Here are the minimum optical phonon frequency, elastic constant C12, elastic constant C13 and elastic constant C11 I got for 17 crystals of space group P-3m1. All values were calculated in LAMMPS with EAM.

| crystal | min. optical phonon at Γ (cm⁻¹) | C12 (GPa) | C13 (GPa) | C11 (GPa) |
|---|---|---|---|---|
| CoNi2 | 119 | 126.63 | 102 | 311 |
| Co2NiW3 | 107 | 141.56 | 102 | 318 |
| Fe3Co2Ni | 136 | 120.94 | 87 | 294 |
| FePd | 67 | 145.46 | 91 | 237 |
| Fe3Co2Pd | 133 | 137.46 | 110 | 305 |
| Ni3Pd | 20 | 124.48 | 78 | 242 |
| Fe2Co3Pt | 122 | 175.81 | 143 | 384 |
| Fe3Pd | 19 | 121.03 | 73 | 192 |
| Ni2Pd | 84 | 108.38 | 92 | 233 |
| Co2NiCu3 | 61 | 107.49 | 81 | 258 |
| Co3Pt2 | 31 | 190.28 | 164 | 299 |
| Cu9Au2Pt | 56 | 76.42 | 61 | 163 |
| NiPd | 65 | 133.88 | 96 | 230 |
| Co3Cu2 | 85 | 154.77 | 76 | 116 |
| Co3Pd2 | 35 | 161.46 | 127 | 271 |
| CoAg | 62 | 120.87 | 95 | 211 |
| Fe3Co2Pt | 121 | 170.59 | 139 | 377 |

Crystals with a higher elastic constant C13 mostly had a higher elastic constant C12 as well. CoAg and Co3Cu2 did not fit this. The elastic constant C13 of CoAg was higher (95 GPa against 76 GPa), but its elastic constant C12 was lower, 120.87 GPa against 154.77 GPa. The lowest elastic constant C12 belonged to Cu9Au2Pt (76.42 GPa) and the highest elastic constant C12 to Co3Pt2 (190.28 GPa). Averaged over the 3 crystals that contain copper, the elastic constant C12 was 112.89 GPa. For the others the mean was 141.34 GPa. Down one group, the elastic constant C12 increased at each step, as the series Fe3Co2Ni 120.94 GPa, Fe3Co2Pd 137.46 GPa, Fe3Co2Pt 170.59 GPa showed.